Table of maximum atomic spin moment and maximum gap near the Fermi level for point defects in crystals that contain silicon

The table lists the maximum atomic spin moment and maximum gap near the Fermi level of 6 point defects in crystals that contain silicon. All values were calculated with PBEsol in VASP 6.6.1.

```
crystal  crystal structure                              defect  max. spin moment of an atom (μB)  max. gap near the Fermi level (eV)
Mg2SiO4              P-3m1                             12.5% N                             0.509                               3.042
Tl2SiF6              Fm-3m        Tl vacancy, cell of 35 atoms                             0.429                               4.628
Si2N2O              Cmc2_1           C-doped, cell of 30 atoms                             0.364                               3.602
HfSiO4                P2_1           B-doped, cell of 24 atoms                             0.340                               4.118
Al2SiO5                P-1          Zn-doped, cell of 32 atoms                             0.234                               5.058
Si3H                     –  H vacancy, sheet, cell of 31 atoms                             0.223                               0.276
```

In this table, the maximum gap near the Fermi level says little about the maximum atomic spin moment. Zn-doped Al2SiO5 has the largest maximum gap near the Fermi level in the table, 5.058 eV. The H vacancy in Si3H has the smallest maximum gap near the Fermi level, 0.276 eV.